Using VASP with PBE+D3(BJ), we calculated the formation energy, mean nearest-neighbour distance and bulk modulus of 8 crystals of space group P2/m. The results are tabulated here.

| crystal | formation energy (eV/atom) | mean nearest-neighbour distance (Å) | bulk modulus (GPa) |
|---|---|---|---|
| ScAgI4 | -1.161 | 2.900 | 17 |
| HfPtS4 | -0.987 | 2.441 | 42 |
| ZrPtS4 | -0.960 | 2.449 | 42 |
| TiPtS4 | -0.848 | 2.406 | 46 |
| ZrPtSe4 | -0.758 | 2.583 | 41 |
| PtSnS4 | -0.511 | 2.428 | 45 |
| PtSnSe2S2 | -0.452 | 2.478 | 43 |
| SnSeS | -0.443 | 2.638 | 34 |

A higher bulk modulus mostly goes with a smaller mean nearest-neighbour distance, though not in every case. Compared with HfPtS4, PtSnSe2S2 has a higher bulk modulus (43 GPa versus 42 GPa) and yet a larger mean nearest-neighbour distance (2.478 Å versus 2.441 Å). Across the set, bulk modulus spans 17 GPa (ScAgI4) to 46 GPa (TiPtS4).